Calculated maximum atomic spin moment and density of states near the Fermi level for point defects in crystals that contain cobalt

The table lists 16 point defects in crystals that contain cobalt. For each one it gives the maximum atomic spin moment and density of states near the Fermi level. All values were calculated with PBEsol in FLEUR.

```json
[
  {"crystal": "Al2CoIr", "crystal structure": "P4/mmm", "defect": "25% Au", "max. spin moment of an atom (μB)": 0.595, "DOS within 0.4 eV of the Fermi level (states/eV per atom)": 0.370},
  {"crystal": "Al2CoAg", "crystal structure": "P4/mmm", "defect": "25% Ni, −3% biaxial strain in the (001) plane", "max. spin moment of an atom (μB)": 0.234, "DOS within 0.4 eV of the Fermi level (states/eV per atom)": 0.432},
  {"crystal": "Al4CoNi3", "crystal structure": "P4/mmm", "defect": "8.33% Pt, +1.5% biaxial strain in the (001) plane", "max. spin moment of an atom (μB)": 0.312, "DOS within 0.4 eV of the Fermi level (states/eV per atom)": 0.532},
  {"crystal": "CoSi", "crystal structure": "CsCl type", "defect": "Cu-doped, cell of 32 atoms", "max. spin moment of an atom (μB)": 0.549, "DOS within 0.4 eV of the Fermi level (states/eV per atom)": 0.642},
  {"crystal": "Al2Co", "crystal structure": "CdI2 type", "defect": "25% Ga", "max. spin moment of an atom (μB)": 0.512, "DOS within 0.4 eV of the Fermi level (states/eV per atom)": 0.649},
  {"crystal": "Ti2Al3Co", "crystal structure": "P4mm", "defect": "16.7% Zn", "max. spin moment of an atom (μB)": 0.312, "DOS within 0.4 eV of the Fermi level (states/eV per atom)": 0.733},
  {"crystal": "CoCu", "crystal structure": "R-3m", "defect": "25% Al", "max. spin moment of an atom (μB)": 1.282, "DOS within 0.4 eV of the Fermi level (states/eV per atom)": 0.828},
  {"crystal": "AlCoCu", "crystal structure": "P3m1", "defect": "25% Pt", "max. spin moment of an atom (μB)": 1.016, "DOS within 0.4 eV of the Fermi level (states/eV per atom)": 0.845},
  {"crystal": "FeCo", "crystal structure": "CsCl type", "defect": "W-doped, cell of 32 atoms", "max. spin moment of an atom (μB)": 2.707, "DOS within 0.4 eV of the Fermi level (states/eV per atom)": 0.963},
  {"crystal": "LiCo2", "crystal structure": "P6_3/mmc", "defect": "12.5% Ni", "max. spin moment of an atom (μB)": 1.671, "DOS within 0.4 eV of the Fermi level (states/eV per atom)": 1.010},
  {"crystal": "Co2Ir", "crystal structure": "P-3m1", "defect": "12.5% Ni, −0.8% biaxial strain in the (0001) plane", "max. spin moment of an atom (μB)": 1.738, "DOS within 0.4 eV of the Fermi level (states/eV per atom)": 1.067},
  {"crystal": "FeCo5", "crystal structure": "P-6m2", "defect": "20% Ni", "max. spin moment of an atom (μB)": 2.172, "DOS within 0.4 eV of the Fermi level (states/eV per atom)": 1.123},
  {"crystal": "Co", "crystal structure": "fcc", "defect": "Re-doped, cell of 27 atoms", "max. spin moment of an atom (μB)": 1.692, "DOS within 0.4 eV of the Fermi level (states/eV per atom)": 1.239},
  {"crystal": "CoPt", "crystal structure": "P4/mmm", "defect": "12.5% Ir", "max. spin moment of an atom (μB)": 1.859, "DOS within 0.4 eV of the Fermi level (states/eV per atom)": 1.251},
  {"crystal": "Ti3Co7Mo3", "crystal structure": "R3m", "defect": "14.3% Fe", "max. spin moment of an atom (μB)": 1.171, "DOS within 0.4 eV of the Fermi level (states/eV per atom)": 1.282},
  {"crystal": "YCo5", "crystal structure": "P6/mmm", "defect": "10% Ni", "max. spin moment of an atom (μB)": 1.500, "DOS within 0.4 eV of the Fermi level (states/eV per atom)": 1.421}
]
```

Crystals with a higher density of states near the Fermi level tend to have a larger maximum atomic spin moment as well. The trend is not strict. For Ti3Co7Mo3 with 14.3% Fe the density of states near the Fermi level is 1.282 states/eV per atom, for W-doped FeCo it is 0.963 states/eV per atom. So Ti3Co7Mo3 with 14.3% Fe has the higher density of states near the Fermi level. But the maximum atomic spin moment of Ti3Co7Mo3 with 14.3% Fe (1.171 μB) is smaller than that of W-doped FeCo (2.707 μB). W-doped FeCo has the largest maximum atomic spin moment in the table, with 2.707 μB. Al2CoAg with 25% Ni has the smallest maximum atomic spin moment, with 0.234 μB.